Set: 8 crystals that contain tantalum. Quantities: formation energy and refractive index. Source: r2SCAN calculations in the unnamed code. Mean atomic mass comes from the formula, not from the calculations.

```
crystal             formation energy (eV/atom)  long-wavelength refractive index  mean atomic mass (u)
YTaO4 (Cmc2_1)                         −3.4796                             2.103                  55.6
Ba2LaTaO6 (C2/m)                       −3.3768                             2.077                  69.1
MgTaNbO6 (P-42_1m)                     −3.0450                             2.244                  43.8
Ba2TaBiO6 (C2/m)                       −2.7698                             2.267                  76.1
NaLi2TaSe3S (Cm)                       −1.2148                             1.689                  60.8
TaCu3Se4 (P-43m)                       −0.5988                             2.565                  85.9
TaZnCdN3 (C2/m)                        −0.3800                             3.127                  66.8
TaCuAg2Te4 (P-42m)                     −0.2967                             2.648                 121.3
```

The formation energy spans from −3.4796 eV/atom for YTaO4 to −0.2967 eV/atom for TaCuAg2Te4. In most cases, where the refractive index is higher, the formation energy is higher. The trend fails for YTaO4 against NaLi2TaSe3S. Refractive index: 2.103 and 1.689. Formation energy: −3.4796 eV/atom and −1.2148 eV/atom. The formation energy of YTaO4 is lower despite the higher refractive index.

Calculations of this kind do not show whether all of these crystals can be made. Some of them exist only on paper.